The table lists net spin moment per atom, density of states near the Fermi level and work function for 7 films with (10-10) faces that contain germanium. I calculated every value with PBEsol, running the unnamed code.

```
crystal              crystal structure                     film  net moment per atom (μB)  DOS within 0.2 eV of the Fermi level (states/eV per atom)  work function (eV)
Fe2Co3Ge(10-10)                  P-3m1                    6.9 Å                       1.6                                                        0.7                 4.5
Mn5Ni2Pd3Ge5(10-10)                  –  10 Å, Ni at the surface                       1.2                                                        0.5                 4.6
Mn5Pd3Pt2Ge5(10-10)                  –  10 Å, Pt at the surface                       1.2                                                        0.5                 4.8
MnPdGe(10-10)                    P-62m                   16.2 Å                       1.1                                                        0.4                 4.5
Hf2Mn5Pd3Ge5(10-10)                  –  10 Å, Hf at the surface                       1.0                                                        0.7                 3.8
HfMnGe(10-10)                    P-62m                   17.0 Å                       0.6                                                        0.9                 3.8
TiCoGe(10-10)                    P-62m                   10.5 Å                       0.1                                                        0.9                 4.1
```

On the whole, the work function rises with the net spin moment per atom in this table. Fe2Co3Ge(10-10) and Mn5Ni2Pd3Ge5(10-10) go the other way. The net spin moment per atom is 1.6 μB for Fe2Co3Ge(10-10) and 1.2 μB for Mn5Ni2Pd3Ge5(10-10), so larger for Fe2Co3Ge(10-10), but the work function of Fe2Co3Ge(10-10) is smaller, 4.5 eV against 4.6 eV.